### Computed mean nearest-neighbour distance, formation energy and density of crystals of space group I4/mcm

Here we look at 12 crystals of space group I4/mcm. For each one the table gives mean nearest-neighbour distance, formation energy and density, calculated with PET-MAD-S 1.6 using UPET 0.3.1.

| crystal | mean nearest-neighbour distance (Å) | formation energy (eV/atom) | density (g/cm³) |
|---|---|---|---|
| GaCuTe2 | 2.788 | 0.097 | 6.69 |
| W2B | 2.380 | −0.284 | 17.04 |
| ZnPbTe2 | 2.875 | −0.389 | 7.62 |
| NbV4Si3 | 2.457 | −0.549 | 5.80 |
| Th2Si | 3.052 | −0.560 | 10.33 |
| InS | 2.701 | −0.597 | 4.77 |
| Zr2Rh | 2.809 | −0.597 | 7.93 |
| GaTlSe2 | 2.637 | −0.693 | 6.73 |
| AlPt3 | 2.646 | −0.730 | 17.16 |
| Zr2Ir | 2.808 | −0.731 | 10.20 |
| KAlTe2 | 2.857 | −0.988 | 4.11 |
| KClF4 | 1.979 | −1.547 | 2.49 |

The mean nearest-neighbour distance and the density show no clear relation in this table. A useful pair is GaTlSe2 and AlPt3. Their mean nearest-neighbour distance is almost equal (2.637 Å and 2.646 Å), but the density is 6.73 g/cm³ for GaTlSe2 and 17.16 g/cm³ for AlPt3. Of all the crystals here, Th2Si has the largest mean nearest-neighbour distance, with 3.052 Å. The smallest mean nearest-neighbour distance is found for KClF4, with 1.979 Å.